# Band gap and ionisation energy across films that contain gallium

This table holds calculated values of band gap and ionisation energy for 16 films that contain gallium. The calculations used LAK and were run in VASP 6.6.1. Structures used here come from earlier relaxations with PBE.

| crystal | crystal structure | film | band gap (eV) | ionisation energy (eV) |
|---|---|---|---|---|
| GaInSb2(11-20) | P3m1 | 4.5 Å | 1.498 | 5.2 |
| Ga3B2N5(110) | – | 8 Å, B at the surface | 1.492 | 6.3 |
| Al2GaAs2P(010) | Imm2 | 6.0 Å | 0.957 | 5.7 |
| AlGaIn2As4(010) | Cm | 10.5 Å | 1.389 | 5.3 |
| GaInSbAs(11-20) | R3m | 8.8 Å | 1.173 | 5.0 |
| AlGaO3(100) | C2/m | 17.7 Å | 3.848 | 7.2 |
| Ga3SbAs2(11-20) | P3m1 | 8.4 Å | 1.241 | 5.0 |
| CaGaGeH(11-20) | P3m1 | 10.4 Å | 0.676 | 4.3 |
| Ga3In2N5(110) | – | 8 Å, In at the surface | 0.357 | 4.8 |
| Ga2SbAs(11-20) | P3m1 | 10.6 Å | 1.081 | 5.0 |
| Al2Ga2InAs5(010) | Cm | 8.2 Å | 1.614 | 5.4 |
| GaP(110) | zinc blende | 7.8 Å | 1.822 | 5.8 |
| AlGaInP3(010) | Cm | 6.0 Å | 1.104 | 5.8 |
| GaN(110) | zinc blende | 4.8 Å | 1.522 | 5.8 |
| GaIn4Sb3As2(11-20) | R3m | 9.0 Å | 0.984 | 4.9 |
| GaAlP2(11-20) | P3m1 | 9.7 Å | 2.292 | 6.0 |

As the ionisation energy grows, the band gap tends to grow with it, though not in every case. Compare Al2GaAs2P(010) and Ga3SbAs2(11-20): the ionisation energy is 5.7 eV for Al2GaAs2P(010) and 5.0 eV for Ga3SbAs2(11-20), while the band gap is 0.957 eV and 1.241 eV. Against the tendency, the band gap of Al2GaAs2P(010) is smaller. Another exception appears for AlGaInP3(010) and GaInSb2(11-20). The ionisation energy of AlGaInP3(010) is higher (5.8 eV against 5.2 eV), while its band gap of 1.104 eV is smaller than the 1.498 eV of GaInSb2(11-20). At the top of the band gap range stands AlGaO3(100) with 3.848 eV. At the bottom stands Ga3In2N5(110) with 0.357 eV.